**A table of mean nearest-neighbour distance and surface energy for films that contain palladium**

For this part of the report we calculated the mean nearest-neighbour distance and surface energy of 14 films that contain palladium using SevenNet-l3i5 in SevenNet, and the results are collected in the table.

| crystal | crystal structure | film | mean nearest-neighbour distance (Å) | surface energy (J/m²) |
|---|---|---|---|---|
| FePd3(111) | Cu3Au type | 8.8 Å | 2.603 | 1.3 |
| PdIrGe(100) | P4/nmm | 5.7 Å | 2.522 | 1.3 |
| NiPdSiGe(010) | Pmn2_1 | 5.7 Å | 2.384 | 1.0 |
| FePd(11-20) | R-3m | 4.0 Å | 2.429 | 1.8 |
| Ni3Pd(100) | Pmmn | 8.4 Å | 2.511 | 1.6 |
| Ni4Pd(001) | C2/m | 10.6 Å | 2.471 | 2.4 |
| AuPd(11-20) | R-3m | 10.1 Å | 2.798 | 1.3 |
| Fe3Pd(111) | Cu3Au type | 6.4 Å | 2.473 | 1.7 |
| PdF2(001) | rutile | 5.2 Å | 2.038 | 0.5 |
| Pd2SiGe(100) | Pmn2_1 | 5.2 Å | 2.467 | 1.0 |
| CoNiPd2(110) | Pmm2 | 4.3 Å | 2.470 | 1.3 |
| PdSi(001) | Pnma | 9.3 Å | 2.440 | 1.2 |
| PdSe2(010) | Pa-3 | 6.3 Å | 2.467 | 0.0 |
| PdPtTe4(001) | P2_1/c | 6.6 Å | 2.716 | 0.1 |

The mean nearest-neighbour distance ranges from 2.038 Å for PdF2(001) up to 2.798 Å for AuPd(11-20). We looked for a link between the surface energy and the mean nearest-neighbour distance, but in this table there is no clear one.